## Crystals that contain silicon and their formation energy, minimum optical phonon frequency, electronic permittivity and static permittivity

I calculated the formation energy, minimum optical phonon frequency, electronic permittivity and static permittivity of 6 crystals that contain silicon with r2SCAN+D4, running the unnamed code, and set out the values in the table below.

| crystal | structure | formation energy (eV/atom) | min. optical phonon at Γ (cm⁻¹) | electronic relative permittivity | static relative permittivity |
|---|---|---|---|---|---|
| SiBPN4 | R3 | −0.992 | 194.06 | 3.6 | 6.4 |
| AlAgSiS4 | I-4 | −0.903 | 65.53 | 5.0 | 7.3 |
| Si3N4 | P31c | −1.341 | 202.44 | 4.0 | 7.7 |
| SiC | wurtzite | −0.371 | 270.55 | 6.6 | 10.0 |
| Si3N4 | Fd-3m | −1.206 | 321.19 | 4.9 | 11.9 |
| Ga2SiS | I-42d | −0.363 | 84.92 | 10.2 | 13.7 |

There is a tendency, though not a strict one, for the formation energy to increase with the electronic permittivity. A counterexample: Si3N4 (P31c) (electronic permittivity 4.0, formation energy −1.341 eV/atom) and SiBPN4 (electronic permittivity 3.6, formation energy −0.992 eV/atom). The electronic permittivity of Si3N4 (P31c) is higher, yet its formation energy is lower. Of the crystals in the table, Ga2SiS has the highest formation energy, −0.363 eV/atom, and Si3N4 (P31c) the lowest, −1.341 eV/atom.